Calculated values of birefringence and phonon-limited hole mobility at 300 K are reported here for 8 crystals that contain magnesium. They were obtained with Quantum ESPRESSO at the PBEsol level. For the mobility, the bands were fitted to HSE06 in VASP, and the electron–phonon couplings come from a GGA in Quantum ESPRESSO.

```
crystal    structure  birefringence, extraordinary less ordinary index  hole mobility at 300 K (cm²/(V s))
MgS         wurtzite                                            0.0294                                  16
MgTe       rock salt                                            0.0000                                  37
MgSe        wurtzite                                            0.0320                                  19
MgTe     zinc blende                                            0.0000                                  31
MgSe       rock salt                                            0.0000                                  24
MgSe       NiAs type                                            0.0019                                  21
MgBeSe2         P3m1                                            0.0218                                  44
MgGeN2          R-3m                                           -0.1984                                  72
```

Across the table, the birefringence is highest for MgSe (wurtzite) (0.0320) and lowest for MgGeN2 (-0.1984). Crystals with a higher phonon-limited hole mobility at 300 K generally have a lower birefringence, although the trend is not without exceptions. MgBeSe2 and MgSe (rock salt) provide a counterexample. The phonon-limited hole mobility at 300 K of MgBeSe2 is higher (44 cm²/(V s) against 24 cm²/(V s)), but the birefringence of MgBeSe2 is higher (0.0218 against 0.0000).